Formation energy and mean nearest-neighbour distance for a set of crystals of space group I4/mmm that contain copper

The table below lists the formation energy and mean nearest-neighbour distance of 10 crystals of space group I4/mmm that contain copper, as calculated with PET-OMat-S in UPET 0.3.1. The mean atomic mass is included for reference. It is obtained from the formula, not from the calculations.

| crystal | formation energy (eV/atom) | mean atomic mass (u) | mean nearest-neighbour distance (Å) |
|---|---|---|---|
| NiCu2 | 0.011 | 61.9 | 2.504 |
| LiCu2 | -0.007 | 44.7 | 2.505 |
| AlCu2Se2 | -0.041 | 62.4 | 2.627 |
| NiCu3 | 0.008 | 62.3 | 2.524 |
| YAl8Cu4 | -0.323 | 43.0 | 2.635 |
| YCu2Ge2 | -0.515 | 72.3 | 2.572 |
| LiCu2Sb2 | -0.052 | 75.5 | 2.749 |
| Ti2Cu3 | -0.079 | 57.3 | 2.607 |
| Ni3Cu | 0.033 | 59.9 | 2.494 |
| Co3Cu2Pt2 | -0.056 | 99.2 | 2.536 |

The mean nearest-neighbour distance ranges from 2.494 Å for Ni3Cu to 2.749 Å for LiCu2Sb2. A higher formation energy tends to go with a smaller mean nearest-neighbour distance in this table. LiCu2Sb2 and YCu2Ge2 run against this tendency. Although LiCu2Sb2 has the higher formation energy (-0.052 eV/atom, compared with -0.515 eV/atom for YCu2Ge2), its mean nearest-neighbour distance of 2.749 Å is larger than the 2.572 Å of YCu2Ge2. A further exception is given by AlCu2Se2 and Co3Cu2Pt2. The higher formation energy is found for AlCu2Se2 (-0.041 eV/atom against -0.056 eV/atom), yet its mean nearest-neighbour distance (2.627 Å) is larger than that of Co3Cu2Pt2 (2.536 Å).